Table of density, formation energy and mean nearest-neighbour distance for crystals of space group P6_3/mmc that contain bismuth

Below are the density, formation energy and mean nearest-neighbour distance of 9 crystals of space group P6_3/mmc that contain bismuth. These were computed, not measured. We used r2SCAN as run in VASP 6.6.1. We did not calculate the mean atomic mass. We read it off the chemical formula.

```
crystal   density (g/cm³)  formation energy (eV/atom)  mean atomic mass (u)  mean nearest-neighbour distance (Å)
BaAgBi               7.51                      -0.795                   151                                3.152
CaCuBi               6.95                      -0.579                   104                                2.871
Li3Bi                4.80                      -0.540                    57                                2.837
Cs3Bi                4.59                      -0.426                   152                                3.960
Rb3Bi                3.90                      -0.385                   116                                3.743
SrAl2Bi2             5.77                      -0.374                   112                                2.839
NaBeBi               5.41                      -0.109                    80                                2.775
InBiSb               8.32                       0.124                   149                                3.194
BiTe                 6.76                       0.135                   168                                3.136
```

A higher mean atomic mass generally went with a larger mean nearest-neighbour distance. This was a tendency, not a strict rule. An exception appeared with BiTe. Its mean atomic mass of 168 u exceeded the 116 u of Rb3Bi. Its mean nearest-neighbour distance of 3.136 Å was nonetheless smaller than that of Rb3Bi, which was 3.743 Å. By mean atomic mass, BaAgBi and Cs3Bi were almost twins, with 151 u and 152 u. By mean nearest-neighbour distance they were not, with 3.152 Å and 3.960 Å.